For each of 11 crystals of space group P4/mmm, the table shows the bulk modulus and elastic constant C13. These figures were computed with PET-OMat-S, using UPET.

\begin{tabular}{lrr}
\hline
crystal & bulk modulus (GPa) & C13 (GPa) \\
\hline
K2FeAgH6 & 33.42 & 17.20 \\
KGdIr2S6 & 96.89 & 74.18 \\
Fe2CoNi5 & 177.79 & 131.81 \\
AlCo5Si4 & 190.40 & 180.98 \\
CaCdSn2 & 40.94 & 25.64 \\
Sn4Te2SeS & 50.18 & 15.89 \\
CaCuO2 & 124.58 & 34.24 \\
Mn3Zn2Tl & 63.13 & 56.20 \\
Al3Ni5Ge2 & 143.76 & 127.35 \\
Mn5Mo3 & 166.79 & 126.45 \\
GaFe6Pt & 135.75 & 126.93 \\
\hline
\end{tabular}

As a rule here, the elastic constant C13 is higher in crystals whose bulk modulus is higher. Compare Sn4Te2SeS with K2FeAgH6. With 50.18 GPa against 33.42 GPa, Sn4Te2SeS has the higher bulk modulus. Its elastic constant C13, however, is lower, at 15.89 GPa against 17.20 GPa. AlCo5Si4 has the highest elastic constant C13 in the table, 180.98 GPa. The lowest elastic constant C13 belongs to Sn4Te2SeS, at 15.89 GPa.